Calculations with Stillinger-Weber in LAMMPS 22 Jul 2025 provided the outward shift of the neighbours and maximum shift of a host atom of the 8 zinc vacancies in crystals that contain tellurium in the table.

| crystal | crystal structure | defect | mean outward shift of neighbours (Å) | max. shift of a host atom (Å) |
|---|---|---|---|---|
| Zn5Te3Se2 | R3m | Zn vacancy (site 1 of 5), cell of 29 atoms | 0.1 | 0.144 |
| Zn7TeSe2S4 | R3m | Zn vacancy (site 4 of 7), cell of 41 atoms | −0.2 | 0.284 |
| Zn2Hg3Te4Se | R3m | Zn vacancy (next to 4 Te), cell of 29 atoms | −0.4 | 0.577 |
| Zn2HgTe2Se | I-4m2 | Zn vacancy, cell of 29 atoms | −0.1 | 0.393 |
| Zn3TeSeS | P3m1 | Zn vacancy (next to 4 Te), cell of 35 atoms | −0.4 | 0.452 |
| Zn5CdTeSe5 | Cm | Zn vacancy (site 3 of 5), cell of 35 atoms | −0.4 | 0.404 |
| Zn3Te2Se | I-4m2 | Zn vacancy (next to 2 Se and 2 Te), cell of 29 atoms | −0.1 | 0.353 |
| HgZnTe2 | P-4m2 | Zn vacancy, cell of 31 atoms | −0.4 | 0.461 |

With 0.577 Å, the maximum shift of a host atom of the Zn vacancy in Zn2Hg3Te4Se is the largest in the set. With 0.144 Å, that of the Zn vacancy in Zn5Te3Se2 is the smallest. Crystals with a larger outward shift of the neighbours tend to have a smaller maximum shift of a host atom, although not without exception. An exception is the Zn vacancy in Zn2HgTe2Se: its outward shift of the neighbours is larger than that of the Zn vacancy in Zn7TeSe2S4 (−0.1 Å against −0.2 Å), yet its maximum shift of a host atom is larger (0.393 Å against 0.284 Å).